# Values of outward shift of the neighbours, maximum shift of a host atom and defect formation energy across oxygen vacancies in crystals that contain oxygen

The table below holds the outward shift of the neighbours, maximum shift of a host atom and defect formation energy of 13 oxygen vacancies in crystals that contain oxygen, obtained from MACE-MPA-0 calculations performed in MACE.

```
crystal     crystal structure                                               defect  mean outward shift of neighbours (Å)  max. shift of a host atom (Å)  defect formation energy (eV)
MgSiO3                   C2/m  O vacancy (next to 1 Mg and 2 Si), cell of 29 atoms                                   0.1                           0.15                          7.50
Ba5SrO6                  C2/m  O vacancy (next to 4 Ba and 2 Sr), cell of 23 atoms                                   0.1                           0.16                          5.26
Mg2GeO4                spinel                          O vacancy, cell of 27 atoms                                  -0.2                           0.18                          4.97
MgAl2O4                spinel                          O vacancy, cell of 27 atoms                                  -0.1                           0.20                          8.05
ZrHf3O8                 I-42m            O vacancy (site 1 of 2), cell of 23 atoms                                   0.0                           0.21                          5.77
ZrHfO4                   Pmmn            O vacancy (site 2 of 4), cell of 47 atoms                                   0.2                           0.22                          4.30
Ti4PbP6O24                R-3            O vacancy (site 2 of 4), cell of 34 atoms                                  -0.2                           0.23                          4.56
TiO2                 P4_2/mnm                          O vacancy, cell of 47 atoms                                   0.3                           0.33                          4.04
MgZn5O6                  P3m1            O vacancy (site 4 of 6), cell of 35 atoms                                  -0.2                           0.33                          4.27
ZrHf2TiO8                  Pm  O vacancy (next to 1 Hf and 2 Zr), cell of 23 atoms                                   0.2                           0.33                          4.98
LiAuO                    Cmme                          O vacancy, cell of 23 atoms                                  -0.2                           0.34                          2.41
GeSn3O8                  Cmmm            O vacancy (site 1 of 3), cell of 23 atoms                                   0.0                           0.38                          4.13
Sr2TiRuO6              P4/mmm           O vacancy (next to 2 Ru), cell of 29 atoms                                  -0.5                           0.45                          3.38
```

Crystals with a larger maximum shift of a host atom tend to have a lower defect formation energy. The O vacancy in ZrHf2TiO8 departs from this trend: its maximum shift of a host atom of 0.33 Å exceeds the 0.22 Å of the O vacancy in ZrHfO4, yet its defect formation energy of 4.98 eV is higher than the 4.30 eV of the O vacancy in ZrHfO4. With 0.45 Å, the O vacancy in Sr2TiRuO6 shows the largest maximum shift of a host atom. The O vacancy in MgSiO3 shows the smallest, with 0.15 Å.